We calculated the mean nearest-neighbour distance, effective electron mass, band gap and formation energy for 13 crystals of space group Fmm2 and collected the results in the table below. The method was PBEsol, and the program was VASP.

| crystal | mean nearest-neighbour distance (Å) | electron mass (mₑ) | band gap (eV) | formation energy (eV/atom) |
|---|---|---|---|---|
| TiAg4Se2S2 | 2.4305 | 0.715 | 1.0 | -0.426 |
| Sc3AlGa4P8 | 2.4016 | 0.726 | 1.0 | -0.560 |
| Al2B2PN3 | 1.7439 | 0.329 | 0.5 | -0.623 |
| Cs2AgAuBr5Cl | 2.7101 | 0.240 | 0.4 | -1.072 |
| Na4Mg2SeS3 | 2.6382 | 0.281 | 2.6 | -1.095 |
| Cs2Tl2Br3Cl3 | 2.9357 | 0.224 | 0.4 | -1.296 |
| Cs2Ga2Br3Cl3 | 2.7470 | 0.277 | 0.8 | -1.386 |
| Cs2In2Br3Cl3 | 2.8844 | 0.256 | 0.8 | -1.423 |
| Cs2Pb2Br5Cl | 3.0382 | 0.222 | 1.7 | -1.444 |
| Cs2Al2Br3Cl3 | 2.7164 | 0.341 | 1.3 | -1.472 |
| HfSi2SnO8 | 1.7153 | 1.115 | 3.5 | -2.553 |
| Hf2SiGeO8 | 1.7496 | 0.731 | 4.4 | -2.759 |
| Ba3Ti2O7 | 2.1319 | 0.837 | 2.1 | -3.191 |

Looking down the effective electron mass column, we found the largest value for HfSi2SnO8 (1.115 mₑ) and the smallest for Cs2Pb2Br5Cl (0.222 mₑ). The mean nearest-neighbour distance and the effective electron mass tended to move in opposite directions. Crystals whose mean nearest-neighbour distance was larger mostly had an effective electron mass that was smaller. The trend breaks for Sc3AlGa4P8 and Al2B2PN3. Although the mean nearest-neighbour distance of Sc3AlGa4P8 is larger (2.4016 Å, compared with 1.7439 Å for Al2B2PN3), the effective electron mass of Sc3AlGa4P8 is larger (0.726 mₑ, compared with 0.329 mₑ). The mean nearest-neighbour distance alone did not fix the effective electron mass. For example, HfSi2SnO8 (1.7153 Å) and Hf2SiGeO8 (1.7496 Å) were very close in mean nearest-neighbour distance, but their effective electron mass values, 1.115 mₑ and 0.731 mₑ, were clearly apart.